The table lists the change in volume per atom and distance to the site's neighbours of 14 point defects in crystals that contain manganese, calculated with CHGNet 0.3.0 in the chgnet package.

```
crystal    crystal structure                      defect  change in volume (%)  mean distance to neighbours (Å)
ZrMnF6                 Fm-3m  Sc-doped, cell of 32 atoms                -2.511                            2.057
MnCo2Si              Heusler  Ga-doped, cell of 32 atoms                 1.016                            2.542
MnZn5Se6                Pmm2  Bi-doped, cell of 24 atoms                 2.624                            2.776
MnCo2Ge              Heusler                    6.25% Ni                 0.037                            2.504
Mn2WSn               Heusler                    12.5% Ti                 0.108                            2.679
HfMnO3                   R3c  Cu-doped, cell of 40 atoms                -0.880                            2.519
MnFe3                   Cmmm                      25% Co                 2.364                            2.441
NaMnO2                  C2/m  Pt-doped, cell of 32 atoms                 2.415                            2.025
V2Mn               CdI2 type  Fe-doped, cell of 27 atoms                -0.036                            2.688
TiMn2               P6_3/mmc                    12.5% Cr                 0.956                            2.409
MnNi3             Cu3Au type                    16.7% Al                 3.230                            2.543
Mn2P                   P-62m   B-doped, cell of 27 atoms                -2.595                            2.205
MnNiTeSe                P3m1                     11.1% P                -2.695                            2.277
Sr2TiMnO6              Fm-3m  Sb-doped, cell of 40 atoms                 2.844                            1.982
```

The change in volume per atom does not follow the distance to the site's neighbours in any clear way here. The largest distance to the site's neighbours in the table belongs to Bi-doped MnZn5Se6, 2.776 Å, the smallest to Sb-doped Sr2TiMnO6, 1.982 Å.

The mean distance to the site's neighbours is 2.175 Å among the 3 crystals that contain oxygen and 2.466 Å among the rest. Similar distance to the site's neighbours does not mean similar change in volume per atom: Cu-doped HfMnO3 and MnNi3 with 16.7% Al have 2.519 Å and 2.543 Å, but -0.880 % and 3.230 %.